Crystals that contain germanium: density of states near the Fermi level and orbital moment of the most magnetic element

Calculated values of density of states near the Fermi level and orbital moment of the most magnetic element are reported here for 8 crystals that contain germanium. All calculations used PBEsol as implemented in the unnamed code.

| crystal | structure | DOS within 0.2 eV of the Fermi level (states/eV per atom) | orbital moment of the most magnetic element (μB) |
|---|---|---|---|
| MnCoGe | P6_3/mmc | 0.80 | 0.0157 |
| MnNiGe | P6_3/mmc | 0.66 | 0.0140 |
| LaMnGe | P4/nmm | 0.81 | 0.0171 |
| Fe6Ge2B | P-62m | 0.55 | 0.0496 |
| Mn3ZnGe2 | P6/mmm | 0.99 | 0.0078 |
| Mn3Ge | P6_3/mmc | 1.29 | 0.0144 |
| Mn3Ge2Sn | P6/mmm | 0.49 | 0.0299 |
| MnRuGe | P6_3/mmc | 0.56 | 0.0186 |

Orbital moment of the most magnetic element and density of states near the Fermi level tend to move in opposite directions here. Crystals with a higher orbital moment of the most magnetic element mostly show a lower density of states near the Fermi level. LaMnGe and MnNiGe do not follow this tendency. LaMnGe has the higher orbital moment of the most magnetic element (0.0171 μB against 0.0140 μB), but its density of states near the Fermi level is higher (0.81 states/eV per atom against 0.66 states/eV per atom). The highest orbital moment of the most magnetic element in the table belongs to Fe6Ge2B (0.0496 μB), the lowest to Mn3ZnGe2 (0.0078 μB).